Table of net spin moment per atom, density of states near the Fermi level and degree of spin polarisation near the Fermi level for crystals that contain zirconium

Here we list 7 crystals that contain zirconium together with their net spin moment per atom, density of states near the Fermi level and degree of spin polarisation near the Fermi level. The values are results of r2SCAN calculations that we run in the unnamed plane-wave code. We relax the crystal structures with PBEsol before these calculations. The calculations do not establish that each crystal can be made, and a few of them exist only on paper.

```
crystal     structure  net moment per atom (μB)  DOS within 0.2 eV of the Fermi level (states/eV per atom)  degree of spin polarisation (%)
Sr2ZrRuO6        I4/m                     0.200                                                      0.257                              100
Sr2ZrRuO6      P4/mmm                     0.200                                                      0.166                              100
ZrTiCoSi2       I-4m2                     0.320                                                      0.574                               54
ZrCrCN           P3m1                     0.555                                                      0.577                               52
ZrHfCo4Ni4       Cmmm                     0.724                                                      0.952                               51
Zr2Ti2VN5        Imm2                     0.157                                                      0.418                               11
ZrTi3CrN5        I4mm                     0.247                                                      0.352                                7
```

At the top of the range for net spin moment per atom stands ZrHfCo4Ni4 with 0.724 μB. At the bottom stands Zr2Ti2VN5 with 0.157 μB. Most crystals that have a larger net spin moment per atom also show a higher density of states near the Fermi level. One departure is seen for Sr2ZrRuO6 (I4/m), whose net spin moment per atom of 0.200 μB is larger than the 0.157 μB of Zr2Ti2VN5, while its density of states near the Fermi level of 0.257 states/eV per atom is lower than the 0.418 states/eV per atom of Zr2Ti2VN5.